# Results for crystals that contain cadmium: volume per atom, density and formation energy

Calculations with PBEsol+D3, run in SIESTA 5.4.2, provide the volume per atom, density and formation energy of the 13 crystals that contain cadmium below. The mean atomic mass listed here derives from the formula and needs no calculation.

```
crystal            volume per atom (Å³)  density (g/cm³)  mean atomic mass (u)  formation energy (eV/atom)
K6ZnCdH10 (I-42m)                  16.9             2.31                 23.47                     -0.3389
MgZn2CdO4 (P1)                     13.3             5.19                 41.43                     -1.7653
MgCdCl4 (C2/m)                     22.6             3.41                 46.42                     -1.6516
MgCdCl4 (P2/m)                     22.7             3.40                 46.42                     -1.6510
ZnCdO2 (P3m1)                      13.8             6.31                 52.45                     -1.2820
ZnCd3O4 (P-43m)                    15.0             6.45                 58.33                     -1.1679
MgCd7O8 (R3m)                      15.4             6.32                 58.70                     -1.3506
CdSnO2 (P4mm)                      16.2             6.74                 65.78                     -1.0894
Zn4CdSe4S (Imm2)                   22.6             5.30                 72.19                     -0.5955
MgCdSe2 (P3m1)                     26.4             4.63                 73.66                     -0.8564
Cd2SeS (P3m1)                      26.1             5.35                 83.96                     -0.6143
CdHg2S3 (Cm)                       24.6             6.85                101.63                     -0.4642
Cd4Te3S (Pmm2)                     30.8             5.82                108.06                     -0.3560
```

A larger volume per atom generally goes along with a higher mean atomic mass in this table, although the trend is not strict. Against the trend, the mean atomic mass of K6ZnCdH10 is lower than that of ZnCdO2, 23.47 u against 52.45 u, although its volume per atom is larger, 16.9 Å³ against 13.8 Å³. Of all entries, Cd4Te3S has the largest volume per atom (30.8 Å³) and MgZn2CdO4 the smallest volume per atom (13.3 Å³). Averaged over the 5 crystals that contain oxygen, the volume per atom is 14.7 Å³. The remaining crystals average 24.1 Å³.